### Surface energy and band gap of films with (010) faces that contain oxygen

The table holds surface energy and band gap for 6 films with (010) faces that contain oxygen. The values come from PBE calculations run in the unnamed plane-wave code.

```
crystal         crystal structure    film  surface energy (J/m²)  band gap (eV)
TaNO(010)                  P2_1/c   5.1 Å                   2.88           0.69
NaCuO2(010)                  C2/m   5.5 Å                   2.11           0.00
ZrO2(010)                  P2_1/c   5.2 Å                   2.13           2.15
IrMoO5(010)                  Amm2   5.9 Å                   0.71           0.00
NaLaNi2O4(010)               Amm2   9.1 Å                   0.77           0.00
LiLa2RuO6(010)             P2_1/c  11.6 Å                   1.02           0.47
```

Band gap and surface energy tend to rise together in this table. An exception: ZrO2(010), with band gap 2.15 eV, has a surface energy of 2.13 J/m², while TaNO(010), with band gap 0.69 eV, has 2.88 J/m². So ZrO2(010) has the larger band gap, but its surface energy is lower.